## Values of mean nearest-neighbour distance and surface energy in a set of films that contain copper

The table lists the mean nearest-neighbour distance and surface energy of 15 films that contain copper, calculated with EAM in LAMMPS.

| crystal | crystal structure | film | mean nearest-neighbour distance (Å) | surface energy (J/m²) |
|---|---|---|---|---|
| Ni2Cu5(100) | C2/m | 11.9 Å | 2.49 | 2.54 |
| CoCu2(110) | C2/m | 4.7 Å | 2.45 | 1.98 |
| Co3NiCu(010) | Imm2 | 3.5 Å | 2.49 | 1.97 |
| CoCu(11-20) | WC type | 6.1 Å | 2.47 | 1.97 |
| Co2Cu(110) | I4/mmm | 7.2 Å | 2.49 | 1.90 |
| TaCu(10-10) | R-3m | 6.4 Å | 2.59 | 1.74 |
| TiCu(100) | P4/nmm | 6.2 Å | 2.60 | 1.69 |
| NiCu(110) | P4/mmm | 8.7 Å | 2.50 | 1.68 |
| CoNiCu2(110) | Pmmm | 4.1 Å | 2.47 | 1.67 |
| AlNiCu(11-20) | P3m1 | 4.0 Å | 2.52 | 1.62 |
| CoCu2Ag(11-20) | P3m1 | 3.9 Å | 2.50 | 1.55 |
| Al3Cu4(100) | C2/m | 4.2 Å | 2.54 | 1.45 |
| TiCu2Mo(010) | Pmn2_1 | 9.6 Å | 2.58 | 1.35 |
| Al2Cu(010) | Cmmm | 17.4 Å | 2.62 | 1.30 |
| CuAu2(0001) | P-3m1 | 13.3 Å | 2.62 | 1.19 |

A higher surface energy mostly goes with a smaller mean nearest-neighbour distance, though not in every case. TaCu(10-10) runs against this trend: its surface energy is higher than that of CoCu2Ag(11-20) (1.74 J/m² against 1.55 J/m²), yet its mean nearest-neighbour distance is larger (2.59 Å against 2.50 Å). A further departure occurs for TiCu(100) and AlNiCu(11-20): although TiCu(100) has a higher surface energy (1.69 J/m² versus 1.62 J/m²), its mean nearest-neighbour distance (2.60 Å) is larger than that of AlNiCu(11-20) (2.52 Å).